## Energy above the bulk, layer spacing and mean nearest-neighbour distance of sheets that contain selenium

The table lists the energy above the bulk, layer spacing and mean nearest-neighbour distance of 8 sheets that contain selenium. The values were calculated with SevenNet-l3i5+D3(BJ) in SevenNet 0.13.0.

| crystal | energy above the bulk (J/m²) | layer spacing (Å) | mean nearest-neighbour distance (Å) |
|---|---|---|---|
| Al2TeSe | 0.235 | 8.6910 | 2.5568 |
| Bi2TeSeS | 0.421 | 9.5930 | 2.9471 |
| ZrHfSe3S | 0.434 | 6.0799 | 2.6117 |
| ZrSe2 | 0.461 | 6.1492 | 2.6948 |
| GaInSe2 | 0.300 | 8.1618 | 2.5656 |
| GaIn2Se2S | 0.271 | 8.2858 | 2.5220 |
| Ga3In3Se4S2 | 0.272 | 8.1561 | 2.4848 |
| Sn4SeS7 | 0.331 | 5.8023 | 2.5896 |

The energy above the bulk ranges from 0.235 J/m² for Al2TeSe to 0.461 J/m² for ZrSe2. Crystals with a higher energy above the bulk mostly have a larger mean nearest-neighbour distance as well. The tendency does not hold for Ga3In3Se4S2 and Al2TeSe. The energy above the bulk of Ga3In3Se4S2 is higher: 0.272 J/m² against 0.235 J/m². But its mean nearest-neighbour distance is smaller: 2.4848 Å against 2.5568 Å.